This table lists the minimum direct gaps of 10 crystals of four elements, calculated with optB88-vdW in SIESTA 5.4.2. Before the present calculations, each structure was relaxed with r2SCAN. Mean atomic masses are included for reference. They follow from the formula of each crystal.

| crystal | structure | minimum direct gap (eV) | mean atomic mass (u) |
|---|---|---|---|
| RbPb2AsBr2 | P-6m2 | 0.21 | 122.4 |
| TiPbSO2 | P4/mmm | 0.27 | 63.8 |
| Y6ScGaN8 | P2/m | 0.36 | 47.5 |
| YScBN3 | C2/m | 0.79 | 31.1 |
| Ba2MgSO6 | Fm-3m | 1.53 | 42.7 |
| SiGeSn2O8 | I-4 | 1.58 | 38.8 |
| Ga2TeSeS | Cc | 1.94 | 75.6 |
| Ba2ZrTiO6 | P4/mmm | 2.04 | 51.0 |
| Ba3Ti2SnO9 | Cmmm | 2.41 | 51.4 |
| Hf2TiGeO8 | Cm | 3.04 | 50.5 |

The minimum direct gap ranges from 0.21 eV for RbPb2AsBr2 to 3.04 eV for Hf2TiGeO8. The minimum direct gap does not follow the mean atomic mass in any evident way within this set. Averaged over the 6 crystals that contain oxygen, the minimum direct gap is 1.81 eV, while the remaining crystals average 0.82 eV.